Calculations with PBEsol+D3 in GPAW were carried out for 9 crystals of space group Cmmm, and the resulting volume per atom and density are collected in the table. The column with the mean atomic mass is derived from the formula, not from the calculated results.

\begin{tabular}{lrrr}
\hline
crystal & volume per atom (Å³) & density (g/cm³) & mean atomic mass (u) \\
\hline
CuPd & 12.9 & 10.9 & 84.98 \\
TiSi & 13.7 & 4.6 & 37.98 \\
NbRu & 14.9 & 10.8 & 96.99 \\
WMo & 15.1 & 15.3 & 139.90 \\
TiW & 15.2 & 12.7 & 115.85 \\
NbW & 15.9 & 14.4 & 138.37 \\
TaW & 16.1 & 18.8 & 182.39 \\
TiNb & 16.2 & 7.2 & 70.39 \\
Ge & 18.1 & 6.7 & 72.63 \\
\hline
\end{tabular}

- In this set of crystals, volume per atom and mean atomic mass do not appear to be related in any clear way.
- Although the volume per atom is nearly equal for TaW (16.1 Å³) and TiNb (16.2 Å³), their mean atomic mass differs clearly: 182.39 u against 70.39 u.
- Of all entries, Ge has the largest volume per atom, at 18.1 Å³, while CuPd has the smallest volume per atom, at 12.9 Å³.